# Calculated defect formation energy and maximum gap near the Fermi level of point defects in crystals that contain nitrogen

Below are the defect formation energy and maximum gap near the Fermi level of 6 point defects in crystals that contain nitrogen. These were computed, not measured. We used r2SCAN+D3(BJ) as run in GPAW.

```
crystal   crystal structure                                     defect  defect formation energy (eV)  max. gap near the Fermi level (eV)
AgNO2                  Imm2               Ag vacancy, cell of 31 atoms                         0.947                                1.35
AgCNO                  Cmcm          N-on-C antisite, cell of 32 atoms                         1.270                                2.31
Al2PN                   R3m                P vacancy, cell of 51 atoms                         1.616                                0.47
H6C6Br3N             P2_1/m  C vacancy (site 6 of 6), cell of 31 atoms                         4.088                                2.44
ZrBrN                  Pmmn                N vacancy, cell of 23 atoms                         4.188                                1.51
ZrIN                   R-3m               Zr vacancy, cell of 23 atoms                        10.414                                1.10
```

We looked for a link between defect formation energy and maximum gap near the Fermi level. The table showed none that was clear.

We treated neutral defects only. The energies refer to exchange of atoms with the pure elements.